We report the minimum direct gaps of 14 crystals of four elements. The values were obtained from r2SCAN0 calculations in VASP. Before these calculations, the structures were relaxed with PBEsol, which is a different method. The mean atomic mass follows from the formula alone and does not come from the calculations.

| crystal | mean atomic mass (u) | minimum direct gap (eV) |
|---|---|---|
| ZrHfSiO6 (P2) | 43.8 | 7.4 |
| MgAlInO4 (R3m) | 32.9 | 5.7 |
| LaAl2InO6 (R32) | 40.4 | 4.7 |
| BaSrTi2O6 (R3m) | 41.7 | 4.6 |
| SrLa2TiO6 (R32) | 50.9 | 4.6 |
| LiTa2AuO6 (R3) | 66.2 | 3.9 |
| Na2MgGeO4 (Pmm2) | 25.9 | 2.9 |
| Y2ScInN4 (P2/m) | 49.2 | 2.9 |
| Mg2ZnCdSe4 (R-3m) | 67.8 | 2.7 |
| MgPb2Se2S (Immm) | 104.8 | 2.5 |
| Al3SbAsP (P3m1) | 51.4 | 2.4 |
| K2ZnCdP2 (P-6m2) | 53.0 | 2.0 |
| MgHgTeSe (R3m) | 107.9 | 1.9 |
| In3SbAsP (P3m1) | 95.4 | 0.8 |

Crystals with a higher mean atomic mass tend to have a smaller minimum direct gap. The tendency does not hold for ZrHfSiO6 and Na2MgGeO4. Although ZrHfSiO6 has a higher mean atomic mass, 43.8 u compared with 25.9 u, its minimum direct gap of 7.4 eV is larger than the 2.9 eV of Na2MgGeO4. Averaged over the 7 crystals that contain oxygen, the minimum direct gap is 4.8 eV, against 2.2 eV for the rest.